## Calculated outward shift of the neighbours, defect formation energy and maximum shift of a host atom of tungsten vacancies in crystals that contain silicon

We report the outward shift of the neighbours, defect formation energy and maximum shift of a host atom of 10 tungsten vacancies in crystals that contain silicon. The values were obtained from PBE calculations in the unnamed plane-wave code.

| crystal | crystal structure | defect | mean outward shift of neighbours (Å) | defect formation energy (eV) | max. shift of a host atom (Å) |
|---|---|---|---|---|---|
| Ni3W2Si | P6_3/mmc | W vacancy, cell of 35 atoms | −0.01 | 2.832 | 0.04 |
| W2MoSi6 | Fmmm | W vacancy, cell of 26 atoms | −0.03 | 3.287 | 0.04 |
| TaW3Si8 | I4/mmm | W vacancy (site 1 of 2), cell of 23 atoms | −0.03 | 4.160 | 0.04 |
| W3MoSi8 | Cmmm | W vacancy (site 1 of 2), cell of 35 atoms | −0.04 | 3.149 | 0.08 |
| WMoSi2Ge2 | Cmmm | W vacancy, cell of 35 atoms | −0.05 | 2.049 | 0.09 |
| TaW3Si7Ge | Cm | W vacancy (site 1 of 3), cell of 35 atoms | −0.07 | 3.372 | 0.12 |
| W2MoSi4Ge2 | Imm2 | W vacancy, cell of 26 atoms | −0.02 | 2.561 | 0.12 |
| WMoSi4 | P2 | W vacancy (site 2 of 3), cell of 35 atoms | −0.08 | 2.237 | 0.13 |
| WMoSi3Ge | Amm2 | W vacancy, cell of 35 atoms | −0.05 | 2.812 | 0.17 |
| W2Si3Ge | Amm2 | W vacancy (next to 2 Ge and 8 Si), cell of 35 atoms | −0.05 | 2.530 | 0.17 |

On the whole, the maximum shift of a host atom and the outward shift of the neighbours move in opposite directions, with a larger maximum shift of a host atom mostly matching a smaller outward shift of the neighbours. The W vacancy in W2MoSi4Ge2 and the W vacancy in W3MoSi8 run against this tendency. The W vacancy in W2MoSi4Ge2 has the larger maximum shift of a host atom of the two (0.12 Å against 0.08 Å), yet its outward shift of the neighbours is larger (−0.02 Å against −0.04 Å).

Each defect is neutral. The reported energies correspond to exchange of atoms with the pure elements.